Below you find the maximum shift of a host atom and defect formation energy of 15 point defects in crystals that contain tellurium. None of these values were measured. They were calculated with PET-OMAD-S+D3(BJ) in UPET 0.3.1.

| crystal | crystal structure | defect | max. shift of a host atom (Å) | defect formation energy (eV) |
|---|---|---|---|---|
| W2Mo2TeSe7 | P3m1 | W vacancy (site 2 of 2), cell of 35 atoms | 0.088 | 4.448 |
| Mg4TeSe3 | R3m | Se vacancy (site 2 of 3), −3% biaxial strain in the (0001) plane, cell of 31 atoms | 0.404 | 4.006 |
| Al2TeSe | R3m | Se vacancy, cell of 27 atoms | 0.417 | 3.644 |
| W4Te3Se5 | P3m1 | Se-on-W antisite (site 4 of 4), cell of 36 atoms | 0.248 | 3.262 |
| MgCd3Te2Se2 | Pm | Mg vacancy, cell of 31 atoms | 0.514 | 3.164 |
| BiSb3Te5Se | Cm | Te interstitial, cell of 31 atoms | 2.490 | 2.139 |
| HgZnTe2 | R3m | Zn vacancy, cell of 27 atoms | 0.474 | 1.583 |
| Sb4Te4SeS | Pm | Se interstitial, cell of 31 atoms | 1.340 | 1.254 |
| Zn4TeSe2S | Pm | S interstitial, cell of 33 atoms | 0.993 | 1.169 |
| InSbTe2Se | – | Te vacancy (next to 3 Sb), sheet, cell of 34 atoms | 0.401 | 1.135 |
| In4TeSeS2 | P3m1 | Cu interstitial, −1.5% biaxial strain in the (0001) plane, cell of 33 atoms | 0.419 | 0.984 |
| NaSbTeSe | Pmn2_1 | Se interstitial, cell of 33 atoms | 1.212 | 0.904 |
| Mg3TeSe2 | P-3m1 | Cu interstitial, cell of 55 atoms | 0.186 | 0.658 |
| Ga4Te3S | P3m1 | Te-on-S antisite, −2% biaxial strain in the (0001) plane, cell of 32 atoms | 0.149 | 0.575 |
| Bi6TeSe5 | P3m1 | Se-on-Bi antisite (site 1 of 6), cell of 36 atoms | 0.057 | -0.352 |

The maximum shift of a host atom does not rise or fall in any clear way with the defect formation energy. For these crystals, the two seem unrelated. Now split the table into two groups. 4 crystals contain antimony. Their mean maximum shift of a host atom is 1.361 Å. The remaining crystals have a mean maximum shift of a host atom of 0.359 Å. The defects are neutral. Their energies refer to exchanging atoms with the pure elements.